I ran PBE+D3(BJ) calculations in VASP for 11 sheets that contain hafnium, and the table gives the work function, mean nearest-neighbour distance and density of states near the Fermi level that came out of them.

| crystal | form | work function (eV) | mean nearest-neighbour distance (Å) | DOS within 0.2 eV of the Fermi level (states/eV per atom) |
|---|---|---|---|---|
| HfTe3 | 3 layers | 4.6 | 2.8887 | 0.3 |
| Zr2HfSnTe8 | single layer | 5.1 | 2.8867 | 0.3 |
| HfTe2 | parallel, Te over a deeper Te | 4.7 | 2.8738 | 0.3 |
| ZrHfNbTe6 | single layer | 4.6 | 2.8423 | 0.5 |
| HfTaTe4 | 2 layers | 4.5 | 2.8156 | 0.5 |
| ZrHfVTe6 | single layer | 4.9 | 2.8031 | 0.6 |
| ZrHf2Te3Se3 | single layer | 4.9 | 2.7365 | 0.2 |
| HfTeSe | 5 layers | 4.9 | 2.7336 | 0.2 |
| HfTeS | parallel, S over Te | 5.2 | 2.6617 | 0.3 |
| HfVSe4 | single layer | 5.3 | 2.5564 | 0.4 |
| HfTaSn2S8 | 2 layers | 5.7 | 2.5076 | 0.1 |

As a tendency, the mean nearest-neighbour distance falls as the work function rises in this table. The tendency does not hold for Zr2HfSnTe8 and HfTaTe4. The work function of Zr2HfSnTe8 is 5.1 eV and that of HfTaTe4 is 4.5 eV, but the mean nearest-neighbour distance of Zr2HfSnTe8, 2.8867 Å, is larger than the 2.8156 Å of HfTaTe4. The largest mean nearest-neighbour distance in the table belongs to HfTe3, at 2.8887 Å, and the smallest to HfTaSn2S8, at 2.5076 Å.